# Defect formation energy and outward shift of the neighbours of point defects in crystals that contain niobium

For this part of the report we calculated the defect formation energy and outward shift of the neighbours of 18 point defects in crystals that contain niobium using PBEsol in VASP, and the results are collected in the table.

```
crystal      crystal structure                                                                defect  defect formation energy (eV)  mean outward shift of neighbours (Å)
TaNb2N3                    R32  Nb vacancy, −1% biaxial strain in the (0001) plane, cell of 23 atoms                           3.9                                   0.1
HfTa2NbC4                 P2/m             C vacancy (next to 1 Hf, 2 Nb and 3 Ta), cell of 31 atoms                           0.4                                   0.1
Ta2Nb3N5                 P-6m2                            Nb vacancy (site 1 of 2), cell of 39 atoms                           4.0                                   0.1
Ba2HfNbO6               P4/mmm                                          Ba vacancy, cell of 29 atoms                           2.9                                   0.1
NbSeS                        –                                   Nb vacancy, sheet, cell of 35 atoms                           5.6                                   0.1
NbPbO3        cubic perovskite                                          Pb vacancy, cell of 39 atoms                          -1.6                                   0.1
NbPO5                   P4/nmm                                          Nb vacancy, cell of 27 atoms                          18.6                                   0.0
TiNbCN                     R3m                                          Nb vacancy, cell of 27 atoms                           3.8                                   0.0
NbSi2                   P6_222                                   Nb-on-Si antisite, cell of 27 atoms                           1.3                                   0.0
TaNbC2                    R-3m                                   Nb-on-Ta antisite, cell of 28 atoms                           0.0                                   0.0
Sc2TaNbO8                   P2                             O vacancy (site 4 of 4), cell of 23 atoms                           6.7                                   0.0
Ta3NbO10                    P1                            O vacancy (site 8 of 10), cell of 27 atoms                           6.2                                   0.0
Ti2TaNbSi4                Pmmm                     Nb-on-Si antisite (site 2 of 2), cell of 32 atoms                           1.2                                   0.0
TaNbAl6                   C2/m     Nb-on-Al antisite (next to 8 Al, 3 Nb and 1 Ta), cell of 24 atoms                           1.8                                   0.0
NbAlCo2                 P4/mmm                                          Al vacancy, cell of 31 atoms                           4.0                                   0.0
Ti3NbCo8                 P-4m2           Ti vacancy (next to 12 Co, 2 Nb and 2 Ti), cell of 23 atoms                           3.0                                   0.0
TiTa2NbAl12               Pmmm                            Al vacancy (site 5 of 6), cell of 31 atoms                           2.4                                   0.0
TaNb3AsP3                 Pmm2                            Nb vacancy (next to 6 P), cell of 31 atoms                           4.9                                   0.0
```

Comparing the outward shift of the neighbours with the defect formation energy does not show a clear pattern for these crystals. The 5 crystals that contain oxygen have a mean defect formation energy of 6.6 eV, compared with 2.8 eV for the others.

The defects are neutral, and their energies refer to atoms exchanged with the pure elements.